### Computed effective hole mass and lattice parameter a of crystals of space group P-6

The table lists the effective hole mass and lattice parameter a of 6 crystals of space group P-6, calculated with PBEsol in VASP 6.6.1.

```json
[
  {"crystal": "Ti3Si3N8", "hole mass (mₑ)": 1.794, "a (Å)": 8.0219},
  {"crystal": "Ta3B3N8", "hole mass (mₑ)": 1.222, "a (Å)": 7.6097},
  {"crystal": "LaYBr3Cl3", "hole mass (mₑ)": 0.897, "a (Å)": 7.6124},
  {"crystal": "LiY3TeSeS3", "hole mass (mₑ)": 0.787, "a (Å)": 9.3073},
  {"crystal": "NaY3TeSeS3", "hole mass (mₑ)": 0.746, "a (Å)": 9.5404},
  {"crystal": "KY3TeSeS3", "hole mass (mₑ)": 0.722, "a (Å)": 9.7495}
]
```

On the whole, the lattice parameter a falls as the effective hole mass rises, though the trend admits exceptions. Ti3Si3N8 has a larger effective hole mass than Ta3B3N8 (1.794 mₑ against 1.222 mₑ), yet its lattice parameter a is larger, at 8.0219 Å against 7.6097 Å.